Ran 16 crystals of space group Pmm2 that contain nitrogen in UPET with PET-OMat-S. The table lists the resulting maximum zone-centre phonon frequency without LO shift, shear modulus, minimum optical phonon frequency and bulk modulus.

| crystal | max. phonon at Γ, no LO shift (cm⁻¹) | shear modulus (GPa) | min. optical phonon at Γ (cm⁻¹) | bulk modulus (GPa) |
|---|---|---|---|---|
| GaInSbN | 526 | 17.0 | 58 | 60.45 |
| Ga4SbAs2N | 515 | 36.2 | 48 | 63.35 |
| Al4SbPN2 | 570 | 38.0 | 101 | 103.61 |
| AlGa3P3N | 486 | 57.0 | 85 | 90.50 |
| AlGaPN | 547 | 65.8 | 151 | 110.70 |
| Sc5In3N8 | 582 | 111.6 | 102 | 179.68 |
| Zr2HfVN4 | 566 | 119.1 | 98 | 233.83 |
| CrMoN2 | 612 | 148.0 | 161 | 351.47 |
| TiNb3N4 | 665 | 154.0 | 179 | 299.07 |
| ZrNbW2N4 | 629 | 168.7 | 154 | 330.54 |
| Ta2NbN3 | 662 | 174.5 | 105 | 299.91 |
| Nb3MoN4 | 632 | 175.4 | 174 | 328.63 |
| W3Mo5N8 | 607 | 203.8 | 84 | 367.13 |
| TaNb5N6 | 648 | 214.2 | 143 | 320.90 |
| Ta3NbN4 | 612 | 218.5 | 142 | 336.97 |
| TaNbV2N4 | 707 | 223.7 | 188 | 329.89 |

Sorting by maximum zone-centre phonon frequency without LO shift roughly sorts by minimum optical phonon frequency too. A higher maximum zone-centre phonon frequency without LO shift mostly goes with a higher minimum optical phonon frequency. Ta2NbN3 is an exception with respect to CrMoN2. Its maximum zone-centre phonon frequency without LO shift is higher (662 cm⁻¹ against 612 cm⁻¹), but its minimum optical phonon frequency is lower (105 cm⁻¹ against 161 cm⁻¹). A further exception is W3Mo5N8 versus AlGaPN. W3Mo5N8 has maximum zone-centre phonon frequency without LO shift 607 cm⁻¹ and minimum optical phonon frequency 84 cm⁻¹. AlGaPN has maximum zone-centre phonon frequency without LO shift 547 cm⁻¹ and minimum optical phonon frequency 151 cm⁻¹. The higher maximum zone-centre phonon frequency without LO shift goes with the lower minimum optical phonon frequency here too. CrMoN2 and W3Mo5N8 have nearly the same maximum zone-centre phonon frequency without LO shift (612 cm⁻¹ and 607 cm⁻¹). Their minimum optical phonon frequencies differ clearly: 161 cm⁻¹ and 84 cm⁻¹.